This table collects the change in volume per atom, substitution energy and distance to the site's neighbours of 10 iron-doped crystals. Each value was calculated in UPET with PET-OMat-S.

```
crystal   crystal structure                                                             defect  change in volume (%)  substitution energy (eV)  mean distance to neighbours (Å)
Pd                      fcc                                         Fe-doped, cell of 27 atoms                 −0.80                    −0.672                           2.7436
W2B                  I4/mcm  Fe-doped, −2% biaxial strain in the (001) plane, cell of 24 atoms                 −1.07                     0.034                           2.7127
Zn11Ir2               I-43m                                         Fe-doped, cell of 26 atoms                 −0.95                     1.114                           2.6216
Ta2Ni                I4/mcm                                         Fe-doped, cell of 24 atoms                  0.00                     0.270                           2.5841
AlCo2Si2              P-3m1                                         Fe-doped, cell of 45 atoms                  0.07                     0.435                           2.4724
Cr2CuSe4             spinel                                         Fe-doped, cell of 28 atoms                  1.29                     0.440                           2.4048
VCoSi          half-Heusler                                         Fe-doped, cell of 48 atoms                  0.08                     0.391                           2.3354
Co3NiSi8               Fmmm                                         Fe-doped, cell of 24 atoms                  0.23                     0.496                           2.3102
InN                wurtzite                                         Fe-doped, cell of 36 atoms                 −1.35                     1.219                           2.0261
TiH2               fluorite                                         Fe-doped, cell of 24 atoms                 −3.80                     1.751                           1.8050
```

The substitution energy ranges from −0.672 eV for Fe-doped Pd to 1.751 eV for Fe-doped TiH2. The table shows a tendency for the substitution energy to be lower in crystals whose distance to the site's neighbours is larger. The trend does not hold for Fe-doped Zn11Ir2 and Fe-doped VCoSi. Although the distance to the site's neighbours of Fe-doped Zn11Ir2 is larger, at 2.6216 Å compared with 2.3354 Å, its substitution energy is higher: 1.114 eV against 0.391 eV.

Each defect is neutral. Its energy is taken for atoms exchanged with the pure elements.